Calculated work function, mean nearest-neighbour distance and surface energy of films that contain nickel

We calculated the work function, mean nearest-neighbour distance and surface energy of 14 films that contain nickel with r2SCAN, using the unnamed plane-wave code, and the results are listed below.

```
crystal	crystal structure	film	work function (eV)	mean nearest-neighbour distance (Å)	surface energy (J/m²)
NiW(110)	P4/mmm	9.4 Å	4.39	2.5493	3.01
Ti2NiSn(100)	Ama2	4.6 Å	4.31	2.4630	1.36
CoNiGe2(010)	Pmn2_1	16.0 Å	4.76	2.3260	2.39
Ni2Pd3PtSi3(010)	Amm2	10.6 Å	4.69	2.3343	1.98
TiNiGe2(010)	Pmn2_1	11.8 Å	4.05	2.4567	1.16
La2InNi2(100)	P4/mbm	7.5 Å	2.56	2.5839	1.10
Al5NiCu4(010)	Cm	4.1 Å	4.61	2.4460	1.54
Ni4Mo(100)	I4/m	8.5 Å	4.80	2.4297	3.07
NiPdSiGe(100)	Pmn2_1	5.0 Å	4.53	2.3184	1.33
InNiAg(100)	I4mm	4.7 Å	4.30	2.6070	1.27
NiAs(11-20)	NiAs type	3.6 Å	4.78	2.3056	0.65
NbAl5Ni2(100)	I4/mmm	9.8 Å	4.51	2.4719	1.85
Al3NiRu(100)	I4mm	7.6 Å	4.05	2.4587	2.48
NiCu(110)	P4/mmm	12.2 Å	4.90	2.4470	2.20
```

The work function ranges from 2.56 eV for La2InNi2(100) up to 4.90 eV for NiCu(110). If you compare pairs of crystals, the one with the larger mean nearest-neighbour distance mostly has the smaller work function. The tendency does not hold for NiCu(110) and NiPdSiGe(100). The mean nearest-neighbour distance of NiCu(110) is 2.4470 Å and that of NiPdSiGe(100) is 2.3184 Å, but the work function of NiCu(110) (4.90 eV) is larger than that of NiPdSiGe(100) (4.53 eV).